We calculate the formation energy, density, mean nearest-neighbour distance and density of states near the Fermi level of 11 crystals of space group R-3m that contain arsenic with PBEsol, using GPAW, and collect the results below.

| crystal | formation energy (eV/atom) | density (g/cm³) | mean nearest-neighbour distance (Å) | DOS within 0.2 eV of the Fermi level (states/eV per atom) |
|---|---|---|---|---|
| Rh4SnAs | −0.261 | 10.05 | 2.4581 | 0.57 |
| LiSn2As2 | −0.262 | 5.74 | 2.7122 | 0.30 |
| Al2AsP | −0.301 | 3.89 | 2.5503 | 0.32 |
| Rh4SbAs | −0.347 | 10.17 | 2.4728 | 0.40 |
| Li4GaIn2As | −0.327 | 4.84 | 2.7300 | 0.29 |
| NaSn2As2 | −0.254 | 5.37 | 2.7605 | 0.32 |
| Rh4AsP | −0.594 | 9.80 | 2.3906 | 0.34 |
| Rh4PbAs | −0.032 | 11.13 | 2.4638 | 0.64 |
| FeNiAs4 | −0.120 | 7.32 | 2.4529 | 0.58 |
| SrZrAs2 | −1.169 | 5.67 | 2.8214 | 0.18 |
| SrCd2As2 | −0.432 | 5.99 | 2.7428 | 0.06 |

SrZrAs2 tops the table in mean nearest-neighbour distance with 2.8214 Å. Rh4AsP sits at the bottom with 2.3906 Å. Crystals with a higher density of states near the Fermi level mostly have a smaller mean nearest-neighbour distance.

Compare Rh4PbAs and Rh4AsP. The density of states near the Fermi level of Rh4PbAs is higher, 0.64 states/eV per atom against 0.34 states/eV per atom, yet its mean nearest-neighbour distance of 2.4638 Å is larger than the 2.3906 Å of Rh4AsP. Another exception involves NaSn2As2 and Li4GaIn2As. NaSn2As2 shows the higher density of states near the Fermi level, 0.32 states/eV per atom versus 0.29 states/eV per atom, but its mean nearest-neighbour distance of 2.7605 Å is larger than the 2.7300 Å of Li4GaIn2As.